This table holds calculated electron affinity and ionisation energy for 8 films that contain silicon. The method was SCAN, run in VASP 6.6.1. Structural relaxation was done first, with r2SCAN, not with the method used for the values here.

| crystal | crystal structure | film | electron affinity (eV) | ionisation energy (eV) |
|---|---|---|---|---|
| K2PtSi2(11-20) | P-3m1 | 8.6 Å | 3.61 | 3.65 |
| Si4GeSn(11-20) | P3m1 | 6.1 Å, H-capped | 3.29 | 4.98 |
| SiC(110) | zinc blende | 7.7 Å, H-capped | 2.87 | 5.29 |
| Ge2SiN4(010) | P2_1/m | 6.0 Å | 4.78 | 6.42 |
| SiO2(110) | C222_1 | 13.2 Å | 4.31 | 6.59 |
| TiSiO4(010) | Pmc2_1 | 15.3 Å | 3.34 | 6.81 |
| Si2N2O(110) | Cmc2_1 | 18.9 Å | 2.67 | 6.95 |
| ZrSiGe2O8(010) | Cmmm | 9.6 Å | 4.81 | 7.18 |

Knowing the ionisation energy of a crystal here does not help to guess its electron affinity. Of all the crystals here, ZrSiGe2O8(010) has the largest electron affinity: 4.81 eV. At the other end sits Si2N2O(110), with 2.67 eV. Split the table in two. The 3 crystals that contain germanium have a mean electron affinity of 4.29 eV. The others have a mean of 3.36 eV.